**Crystals that contain indium: calculated elastic constant C33 and maximum zone-centre phonon frequency without LO shift**

The table below summarises the elastic constant C33 and maximum zone-centre phonon frequency without LO shift of 11 crystals that contain indium. All values were obtained from MACE-MPA-0 calculations performed in MACE 0.3.16. Whether all of these crystals can actually be prepared is not addressed by calculations of this type, and several exist only in theory.

```
crystal      structure  C33 (GPa)  max. phonon at Γ, no LO shift (cm⁻¹)
Ga2InCuO4        P-6m2     319.18                                 670.2
In2Ni3Sb        P6/mmm     189.77                                 214.7
LaSc2InO6           R3     171.76                                 586.1
AlGaIn2S6        P-6m2     149.82                                 404.2
LiMg2In2Pd3      P-4m2      98.66                                 329.7
RbInS2          I4/mcm      87.84                                 315.0
Ga2In5Sb7          R3m      81.30                                 190.9
AlIn2SbAs2       I-4m2      72.86                                 308.2
LiIn4Cu           I422      54.64                                 346.0
In2TeS            R-3m      42.59                                 106.8
NaIn2           I4/mmm      33.05                                 131.8
```

On the whole, the data show a positive tendency, with a higher maximum zone-centre phonon frequency without LO shift mostly found alongside a higher elastic constant C33. In2Ni3Sb and LiIn4Cu run counter to this tendency. The elastic constant C33 of In2Ni3Sb (189.77 GPa) exceeds that of LiIn4Cu (54.64 GPa), whereas the maximum zone-centre phonon frequency without LO shift of In2Ni3Sb (214.7 cm⁻¹) is lower than that of LiIn4Cu (346.0 cm⁻¹). The maximum zone-centre phonon frequency without LO shift is highest for Ga2InCuO4, at 670.2 cm⁻¹, and lowest for In2TeS, at 106.8 cm⁻¹.